The following data cover 10 crystals with the wurtzite structure. Their bulk modulus and lattice parameter c were calculated with RPBE, using SIESTA.

```
crystal  bulk modulus (GPa)  c (Å)
MgTe                  32.42  7.590
GaAs                  56.32  6.788
HgTe                  41.77  7.623
AlSb                  47.66  7.283
CdTe                  34.18  7.705
ZnTe                  43.63  7.208
GaSb                  42.23  7.334
HfN                  180.15  5.704
GaP                   71.42  6.485
GaN                  151.44  5.300
```

The lattice parameter c ranges from 5.300 Å for GaN to 7.705 Å for CdTe. The bulk moduli and lattice parameters c broadly run in opposite directions: crystals with a higher bulk modulus mostly show a smaller lattice parameter c. The tendency does not hold for HgTe and MgTe. Here the crystal with the higher bulk modulus, HgTe (41.77 GPa against 32.42 GPa), has the larger lattice parameter c (7.623 Å against 7.590 Å). Averaged over the 4 crystals that contain tellurium, the lattice parameter c is 7.532 Å. For the others the mean is 6.482 Å.